Using VASP and PBEsol, we obtained the volume per atom and density of states near the Fermi level of 9 crystals of space group R-3m, listed in the table that follows.

```
crystal	volume per atom (Å³)	DOS within 0.2 eV of the Fermi level (states/eV per atom)
W2Mo3	15.9	0.78
Si3Sn2	25.3	0.13
W4C3	11.2	0.51
CuAsTe2	22.2	0.38
Al4Cd	17.4	0.43
VCoSi4	13.7	0.45
Co3Sn2Te2	17.9	0.78
Ni5Cu3	10.7	1.17
Li4Au	17.4	0.39
```

Broadly, where the volume per atom is larger, the density of states near the Fermi level is lower. Co3Sn2Te2 and VCoSi4 run against this pattern. Co3Sn2Te2 has the larger volume per atom (17.9 Å³ vs. 13.7 Å³), and still its density of states near the Fermi level, 0.78 states/eV per atom, is higher than the 0.45 states/eV per atom found for VCoSi4. The density of states near the Fermi level is highest for Ni5Cu3 (1.17 states/eV per atom) and lowest for Si3Sn2 (0.13 states/eV per atom).